**Maximum zone-centre phonon frequency without LO shift and lattice thermal conductivity at 300 K for crystals that contain antimony**

Calculated values of maximum zone-centre phonon frequency without LO shift and lattice thermal conductivity at 300 K follow for 9 crystals that contain antimony. Method: PBEsol. Program: VASP.

| crystal | structure | max. phonon at Γ, no LO shift (cm⁻¹) | lattice thermal conductivity at 300 K (W/(m K)) |
|---|---|---|---|
| Al3SbP2 | Imm2 | 428 | 27.79 |
| OsSb2 | Pnnm | 234 | 24.89 |
| Al3Ga3Sb5As | P3m1 | 326 | 19.22 |
| Al3InSb4 | Amm2 | 321 | 15.55 |
| ZnSnSb2 | I-42d | 202 | 10.26 |
| AlIn2Sb3 | I-4m2 | 304 | 9.73 |
| SbO2 | C2/c | 769 | 8.47 |
| NaBeSb | P6_3/mmc | 534 | 6.61 |
| Ba2AgSb | Heusler | 95 | 1.02 |

Of the crystals listed, SbO2 has the highest maximum zone-centre phonon frequency without LO shift (769 cm⁻¹). The lowest belongs to Ba2AgSb (95 cm⁻¹). The maximum zone-centre phonon frequency without LO shift and the lattice thermal conductivity at 300 K show no obvious connection here.